**Point defects in crystals that contain phosphorus and their calculated change in volume per atom and distance to the site's neighbours**

Listed in this table are 16 point defects in crystals that contain phosphorus, together with their change in volume per atom and distance to the site's neighbours. All values were calculated with PBEsol using VASP 6.6.1.

```
crystal,crystal structure,defect,change in volume (%),mean distance to neighbours (Å)
Cs2P3,Fmmm,25% Sr,-7.34,3.3704
Ga3As2P,Imm2,"N-doped, cell of 30 atoms",-3.53,2.0332
Ga2AsP,P-4m2,12.5% N,-3.28,2.0418
In2AsP,R3m,"Fe-doped, cell of 28 atoms",-2.74,2.3321
Al2GaIn4P7,R3m,8.33% Zn,-1.44,2.3550
In2SbP,P3m1,11.1% S,-1.03,2.6571
AlGa3P2N2,Pm,"S-doped, cell of 32 atoms",-0.17,2.3585
In4As3P,P-42m,"16.7% S, +1.6% biaxial strain in the (001) plane",-0.01,2.6823
Sc2PCl3,P4/mmm,16.7% S,0.19,2.5113
Al2InP3,Cm,"Sn-doped, cell of 36 atoms",0.27,2.5661
ZnGeP2,I-42d,10% Au,0.32,2.3807
SrZn2P2,P-3m1,"Au-doped, cell of 30 atoms",0.39,2.5345
Ga3SbP2,P3m1,25% Te,0.86,2.7007
TaNb3P4,C2,"Zr-doped, cell of 32 atoms",0.98,2.5731
RuP2,Pnnm,6.25% Ge,1.10,2.4270
ScPO4,I4_1/amd,"Ge-doped, cell of 36 atoms",2.33,1.7369
```

Of the crystals in the table, Ge-doped ScPO4 has the largest change in volume per atom, at 2.33 %, and Cs2P3 with 25% Sr the smallest, at −7.34 %. For the crystals listed, knowledge of the change in volume per atom gives little indication of the distance to the site's neighbours. A mean change in volume per atom of −2.39 % is found for the 4 crystals that contain arsenic, and one of −0.29 % for all other crystals in the table.